### Computed change in volume per atom and distance to the site's neighbours of point defects in crystals that contain cobalt

Below you will find change in volume per atom and distance to the site's neighbours of 15 point defects in crystals that contain cobalt. The numbers come from EAM calculations run in LAMMPS.

```
crystal	crystal structure	defect	change in volume (%)	mean distance to neighbours (Å)
CoCu	R-3m	25% Al	5.17	2.57
Co2Pd	P-6m2	25% Au	1.34	2.67
CoCu3	Cmcm	4.17% Au	1.30	2.59
Fe9Co7	Pm-3m	Al-doped, cell of 32 atoms	1.01	2.51
TaCo6W	P-6m2	16.7% Ni	0.82	2.59
Fe3Co2Ni	P4/mmm	16.7% Cu, −3% biaxial strain in the (001) plane	0.66	2.47
FeCo	C2/m	25% Ni	0.34	2.46
Fe7Co4Ni3	P4/mmm	7.14% Cu	0.28	2.64
CoNiCu	P3m1	11.1% Fe	0.25	2.51
FeCo3Ni3Pt	P4mm	16.7% Cu, −1.5% biaxial strain in the (001) plane	0.18	2.51
Co3Ni3Pt2	P-4m2	8.33% Cu, +0.8% biaxial strain in the (001) plane	0.07	2.55
Co	hcp	6.25% Fe, −3% biaxial strain in the (0001) plane	0.01	2.46
CoCu4	C2/m	4.17% Ni	-0.27	2.54
Co2NiPt	P3m1	11.1% Fe	-1.07	2.55
Co4PdPt3	Cmmm	16.7% Ni	-1.76	2.60
```

There is no obvious pattern connecting change in volume per atom with distance to the site's neighbours in the table.